Calculations with PW91 in SIESTA gave Debye temperature and longitudinal speed of sound for 12 crystals that contain oxygen. The results are listed below.

```
crystal      structure  elastic Debye temperature (K)  longitudinal speed of sound (km/s)
MgZnIn4O8        F-43m                            430                                5.93
HfO2          I4_1/amd                            316                                5.42
BaCaTi2O6         P4mm                            392                                5.51
Ag2ReTcO8          I-4                            198                                3.30
Li4H3IO3        P2_1/m                            271                                3.74
NaLiNb2O6           R3                            453                                5.97
Ba2SnPbO6       P4/mmm                            417                                5.37
CdO          rock salt                            363                                5.09
Ba3In2Cl2O5     I4/mmm                            283                                4.29
SrTi2PbO6        Fm-3m                            581                                7.07
ZrGeO4            Cmmm                            623                                7.75
AlInO3             R3m                            582                                7.25
```

Where the longitudinal speed of sound is higher, the Debye temperature is mostly higher too. HfO2 does not follow this. Its longitudinal speed of sound is higher than that of Ba2SnPbO6, 5.42 km/s against 5.37 km/s. Yet its Debye temperature is lower: 316 K against 417 K. The longitudinal speed of sound is highest for ZrGeO4 (7.75 km/s) and lowest for Ag2ReTcO8 (3.30 km/s).